## Lattice parameter a, density, formation energy and band gap of crystals of space group I-4 that contain oxygen

The table lists lattice parameter a, density, formation energy and band gap for 9 crystals of space group I-4 that contain oxygen, all calculated with r2SCAN+D3(BJ)-ATM in the unnamed plane-wave code.

```
crystal,a (Å),density (g/cm³),formation energy (eV/atom),band gap (eV)
BaCaHfSnO6,5.710,7.0,-3.0747,4.9
YV2InO8,4.957,5.3,-2.7694,2.5
YV2GaO8,4.811,5.0,-2.6778,2.3
Zr2HfTiO8,5.023,6.8,-3.6614,3.9
LuYV2O8,4.989,6.0,-3.2754,3.1
YV2AlO8,4.775,4.6,-2.8850,2.4
YScV2O8,4.932,4.6,-3.2091,2.9
HfTiGe2O8,4.770,7.0,-2.6648,3.0
ZrHfTiGeO8,4.954,7.0,-3.1236,2.6
```

At the top of the range, BaCaHfSnO6 reaches a lattice parameter a of 5.710 Å. At the bottom stands HfTiGe2O8 with 4.770 Å. On the whole, the crystals with a larger band gap are also those with a larger lattice parameter a, with some exceptions. Compare HfTiGe2O8 with YV2InO8: HfTiGe2O8 has the larger band gap, 3.0 eV against 2.5 eV, and still its lattice parameter a (4.770 Å) is smaller than that of YV2InO8 (4.957 Å). Replacing one element by the next heavier member of its group, as in YV2AlO8 4.775 Å, YV2GaO8 4.811 Å, YV2InO8 4.957 Å, raises the lattice parameter a at every step.